This table holds mean nearest-neighbour distance, lattice parameter c and formation energy for 6 crystals of space group P6_222, all calculated in VASP 6.6.1 at the revTPSS level.

| crystal | mean nearest-neighbour distance (Å) | c (Å) | formation energy (eV/atom) |
|---|---|---|---|
| Al2W | 2.64 | 6.7457 | 0.0089 |
| WAs2 | 2.70 | 7.4640 | 0.2931 |
| WGe2 | 2.64 | 6.7741 | -0.0273 |
| WSi2 | 2.56 | 6.5945 | -0.4398 |
| TiO2 | 1.82 | 6.3248 | -2.9019 |
| GeO2 | 1.74 | 5.9215 | -1.5905 |

Mean nearest-neighbour distance and formation energy tend to rise together: where mean nearest-neighbour distance is larger, formation energy is usually higher. Compare TiO2 and GeO2: mean nearest-neighbour distance is 1.82 Å and 1.74 Å, formation energy is -2.9019 eV/atom and -1.5905 eV/atom. So TiO2 has the larger mean nearest-neighbour distance but the lower formation energy. WAs2 has the highest formation energy, 0.2931 eV/atom. TiO2 has the lowest, -2.9019 eV/atom.